**Computed density and volume per atom for crystals that contain oxygen**

Using PBE+D3 in GPAW, we calculated the density and volume per atom of 9 crystals that contain oxygen, and the results are collected in the table below. The mean atomic mass needs no calculation of this kind, as it follows from the formula alone.

```json
[
  {"crystal": "CuO (NiAs type)", "mean atomic mass (u)": 39.8, "density (g/cm³)": 6.95, "volume per atom (Å³)": 9.50},
  {"crystal": "SnO2 (P4_2/mnm)", "mean atomic mass (u)": 50.2, "density (g/cm³)": 6.77, "volume per atom (Å³)": 12.32},
  {"crystal": "BaTiO3 (P4mm)", "mean atomic mass (u)": 46.6, "density (g/cm³)": 5.89, "volume per atom (Å³)": 13.15},
  {"crystal": "SiO2 (P3_221)", "mean atomic mass (u)": 20.0, "density (g/cm³)": 2.58, "volume per atom (Å³)": 12.89},
  {"crystal": "LiO (CsCl type)", "mean atomic mass (u)": 11.5, "density (g/cm³)": 2.51, "volume per atom (Å³)": 7.58},
  {"crystal": "SiO2 (P6_422)", "mean atomic mass (u)": 20.0, "density (g/cm³)": 2.36, "volume per atom (Å³)": 14.08},
  {"crystal": "SiO2 (P6_222)", "mean atomic mass (u)": 20.0, "density (g/cm³)": 2.36, "volume per atom (Å³)": 14.09},
  {"crystal": "SiO2 (I-42d)", "mean atomic mass (u)": 20.0, "density (g/cm³)": 2.25, "volume per atom (Å³)": 14.80},
  {"crystal": "SiO2 (R32)", "mean atomic mass (u)": 20.0, "density (g/cm³)": 2.04, "volume per atom (Å³)": 16.31}
]
```

For density, CuO sits at the upper end of the table with 6.95 g/cm³ and SiO2 (R32) at the lower end with 2.04 g/cm³. As a loose trend, the density is lower in those crystals whose volume per atom is larger. One pair that breaks the pattern is SnO2 and LiO. Although SnO2 has a larger volume per atom (12.32 Å³, compared with 7.58 Å³ for LiO), its density is higher (6.77 g/cm³, compared with 2.51 g/cm³). One might expect the roomier crystal to be the lighter, but SnO2 is denser than LiO. Its atoms weigh 50.2 u on average, against 11.5 u, and since density is mass per volume, that difference decides the matter. Those 5 crystals that contain silicon come out at 2.32 g/cm³ for the mean density, and the remaining crystals at 5.53 g/cm³.